### Calculated work function, mean nearest-neighbour distance and surface energy of films with (001) faces

This page collects calculated work function, mean nearest-neighbour distance and surface energy for 9 films with (001) faces. The calculations used PBE as implemented in GPAW.

\begin{tabular}{lrrrrr}
\hline
crystal & crystal structure & film & work function (eV) & mean nearest-neighbour distance (Å) & surface energy (J/m²) \\
\hline
Mg(001) & fcc & 15.8 Å & 3.622 & 3.17 & 0.7 \\
In(001) & bcc & 11.4 Å & 3.789 & 3.26 & 0.4 \\
TiSi(001) & Pnma & 7.5 Å & 4.063 & 2.46 & 2.4 \\
Ga(001) & Cmce & 7.0 Å & 4.120 & 2.76 & 0.4 \\
W(001) & bcc & 4.8 Å & 4.230 & 2.69 & 4.2 \\
MoSiGe(001) & Cmcm & 7.0 Å & 4.231 & 2.57 & 1.8 \\
ZrTa2C3(001) & Immm & 9.6 Å & 4.302 & 2.21 & 3.7 \\
PdSi(001) & P2\_13 & 9.8 Å & 4.589 & 2.50 & 0.6 \\
Ru2SiGe(001) & P2\_1 & 4.8 Å & 4.639 & 2.45 & 2.0 \\
\hline
\end{tabular}

The work function mostly runs against the mean nearest-neighbour distance. A crystal whose mean nearest-neighbour distance is larger usually has a smaller work function. W(001) goes against this tendency. Its mean nearest-neighbour distance is larger than that of TiSi(001) (2.69 Å against 2.46 Å), yet its work function is larger (4.230 eV against 4.063 eV). Averaged over the 4 crystals that contain silicon, the work function is 4.380 eV. For the rest it is 4.013 eV.